Calculated maximum shift of a host atom, defect formation energy and outward shift of the neighbours for point defects in crystals that contain phosphorus

The table below lists the maximum shift of a host atom, defect formation energy and outward shift of the neighbours of 15 point defects in crystals that contain phosphorus, all calculated with PBE in VASP.

```
crystal     crystal structure                                               defect  max. shift of a host atom (Å)  defect formation energy (eV)  mean outward shift of neighbours (Å)
MgVPBr                 P4/mmm                          P vacancy, cell of 31 atoms                          0.490                         1.832                                 0.311
Ga2SbP                  P-4m2                   Sb-on-P antisite, cell of 32 atoms                          0.217                         0.312                                 0.216
LiFeP                  P4/nmm                  Li-on-Fe antisite, cell of 24 atoms                          0.113                         0.715                                 0.113
MgSnP2                  I-42d                  Mg-on-Sn antisite, cell of 32 atoms                          0.080                         1.221                                 0.014
GaIn3As3P                  Pm    Ga-on-As antisite (site 3 of 3), cell of 32 atoms                          0.217                         1.777                                 0.001
AlP               zinc blende                         Al vacancy, cell of 53 atoms                          0.026                         3.681                                −0.001
Ga2PN                    P3m1                          N vacancy, cell of 35 atoms                          0.698                         1.466                                −0.024
Zr2Co2SbP                 R3m                  Zr-on-Sb antisite, cell of 24 atoms                          0.067                         3.599                                −0.060
CaAgP                   P-62m  P vacancy (next to 6 Ag and 3 Ca), cell of 26 atoms                          0.095                         2.017                                −0.064
Ga4As3P                 I-42m                          P vacancy, cell of 31 atoms                          0.449                         3.045                                −0.117
In3AsP2                  C222            P vacancy (site 1 of 3), cell of 23 atoms                          0.475                         2.245                                −0.132
Ga5InP6                    Cm            P vacancy (site 5 of 6), cell of 23 atoms                          0.610                         2.198                                −0.169
Al2Ga3InP6               P3m1            P vacancy (site 4 of 6), cell of 35 atoms                          0.266                         3.479                                −0.181
Al2GaAs2P                Imm2                         As vacancy, cell of 29 atoms                          0.498                         3.742                                −0.209
Ga2In2As3P                R3m  In vacancy (next to 3 As and 1 P), cell of 31 atoms                          0.374                         2.780                                −0.269
```

- There is a general tendency in the table for a larger outward shift of the neighbours to go with a lower defect formation energy, although it does not hold for every pair.
- It does not hold for the Al vacancy in AlP against the P vacancy in Ga5InP6: outward shift of the neighbours −0.001 Å against −0.169 Å, but defect formation energy 3.681 eV against 2.198 eV, so the defect formation energy of the Al vacancy in AlP is higher.
- Averaged over the 3 crystals that contain aluminium, the defect formation energy is 3.634 eV. For the remainder the average is 1.934 eV.

Defect energies are given for neutral defects, with atoms exchanged with the pure elements.